The work function and surface energy given here for 12 films with (110) faces that contain silicon came from PBE calculations run in GPAW 26.7.0.

| crystal | crystal structure | film | work function (eV) | surface energy (J/m²) |
|---|---|---|---|---|
| ZrPtSi(110) | half-Heusler | 4.3 Å | 3.77 | 1.86 |
| CoSi(110) | CsCl type | 11.8 Å | 4.83 | 0.84 |
| TaReSi4(110) | C2/m | 9.0 Å | 4.86 | 1.82 |
| HfTiSi2Ge2(110) | F222 | 6.6 Å | 4.57 | 1.51 |
| NiSi2(110) | fluorite | 11.5 Å | 4.61 | 1.08 |
| TiVSi2Ge2(110) | F222 | 6.3 Å | 4.58 | 1.54 |
| ZrMoSi(110) | Fmmm | 4.4 Å | 3.75 | 1.93 |
| TiVSi4(110) | F222 | 8.1 Å | 4.13 | 2.30 |
| Si(110) | I4_1/amd | 6.8 Å | 4.89 | 1.12 |
| TiWSi4(110) | F222 | 8.2 Å | 4.30 | 2.31 |
| WMoSi2Ge2(110) | P4mm | 9.3 Å | 4.30 | 1.92 |
| Ni2RuSi6(110) | Immm | 12.7 Å | 4.95 | 1.10 |

A higher surface energy tended to go with a smaller work function in this table. TiWSi4(110) and ZrPtSi(110) did not fit this. The surface energy of TiWSi4(110) was higher (2.31 J/m² against 1.86 J/m²), but its work function, 4.30 eV, was larger than the 3.77 eV of ZrPtSi(110).